The density of states near the Fermi level and Fermi velocity of crystals of the CsCl type

Using r2SCAN in GPAW 26.7.0, the density of states near the Fermi level and Fermi velocity were calculated for 8 crystals of the CsCl type, and these values make up the table below. These calculations start from crystal structures which had been relaxed with PBE beforehand. The mean atomic mass in the table is not a result of the calculations, since it follows directly from the chemical formula.

<table>
<tr><th>crystal</th><th>mean atomic mass (u)</th><th>DOS within 0.2 eV of the Fermi level (states/eV per atom)</th><th>mean Fermi velocity (×10⁵ m/s)</th></tr>
<tr><td>ZnAu</td><td>131.18</td><td>0.2</td><td>15.50</td></tr>
<tr><td>MgRh</td><td>63.61</td><td>0.5</td><td>7.10</td></tr>
<tr><td>AlRh</td><td>64.95</td><td>0.3</td><td>5.89</td></tr>
<tr><td>AlRu</td><td>64.03</td><td>0.8</td><td>5.70</td></tr>
<tr><td>MnNi</td><td>56.82</td><td>0.5</td><td>4.60</td></tr>
<tr><td>InRh</td><td>108.86</td><td>0.6</td><td>4.12</td></tr>
<tr><td>TiPd</td><td>77.14</td><td>1.5</td><td>3.62</td></tr>
<tr><td>LaBi</td><td>173.94</td><td>0.6</td><td>3.35</td></tr>
</table>

- The Fermi velocity ranges from 3.35 ×10⁵ m/s for LaBi, which has the lowest Fermi velocity, up to 15.50 ×10⁵ m/s for ZnAu, which has the highest Fermi velocity.
- Crystals with a higher Fermi velocity tend to have a lower density of states near the Fermi level, although this is a general tendency and not a strict rule.
- Not all crystals fit this pattern, as the case of AlRu and InRh shows: the Fermi velocity of AlRu is higher (5.70 ×10⁵ m/s against 4.12 ×10⁵ m/s), while its density of states near the Fermi level is higher (0.8 states/eV per atom against 0.6 states/eV per atom).